**Crystals of three elements: formation energy and minimum direct gap**

Each row is one of 12 crystals of three elements. The columns hold formation energy and minimum direct gap. The values come from PBEsol calculations run in VASP 6.6.1.

\begin{tabular}{lrrr}
\hline
crystal & structure & formation energy (eV/atom) & minimum direct gap (eV) \\
\hline
ZrSiO4 & Pmc2\_1 & -3.08 & 4.9 \\
TiGe3O6 & P4/mmm & -1.67 & 1.9 \\
LaSc3N4 & P-43m & -1.56 & 2.1 \\
Mg3Se2S & P-3m1 & -1.33 & 2.6 \\
CdSn5O6 & Cm & -1.20 & 0.9 \\
Ca3PN & Pm-3m & -1.10 & 0.7 \\
SnSeO4 & Pnma & -0.93 & 2.7 \\
Ga2Se2S & Imm2 & -0.59 & 1.3 \\
Rb2SnAs2 & Ibam & -0.40 & 1.0 \\
CsSnAs & P6\_3mc & -0.39 & 0.5 \\
Rb3AuGe4 & Pmmn & -0.26 & 1.0 \\
Al3BiAs2 & Imm2 & -0.22 & 0.6 \\
\hline
\end{tabular}

Where the minimum direct gap is larger, the formation energy is usually lower. Compare SnSeO4 with TiGe3O6. The minimum direct gap of SnSeO4, 2.7 eV, is larger than the 1.9 eV of TiGe3O6. The formation energy of SnSeO4, −0.93 eV/atom, is higher than the −1.67 eV/atom of TiGe3O6. This goes against the tendency. The 4 crystals that contain oxygen have a mean formation energy of −1.72 eV/atom. The others have a mean of −0.73 eV/atom.